Calculations with PBE0@PBE in GPAW supply the band gaps of 9 crystals of space group I4mm, and the table collects the results. Before these calculations, the crystal structures had been relaxed with a different method, namely PBE. The mean atomic mass given in the table is not a result of the calculations but follows directly from the chemical formula.

```
crystal       mean atomic mass (u)  band gap (eV)
CaYAlO4                      31.42            6.1
CaYGaO4                      37.53            6.3
BaCa3Cl4F4                   39.61            7.9
TaSbO5                       54.67            4.4
Ba3CaCl4F4                   55.82            7.6
SrLaInO4                     57.91            5.0
RbKHgO2                      71.43            4.3
Cs2CdCl3F                    71.94            5.3
Cs2InBiBrCl5                 84.68            2.5
```

If we order the crystals by mean atomic mass, we see that those with a higher mean atomic mass mostly have a smaller band gap, though not in every case. Compare BaCa3Cl4F4 with CaYAlO4: BaCa3Cl4F4 has the higher mean atomic mass, 39.61 u against 31.42 u, while its band gap of 7.9 eV is larger than the 6.1 eV of CaYAlO4. Cs2CdCl3F and TaSbO5 also do not follow the pattern, since Cs2CdCl3F has the higher mean atomic mass of the two, 71.94 u to 54.67 u, while its band gap of 5.3 eV is larger than the 4.4 eV of TaSbO5.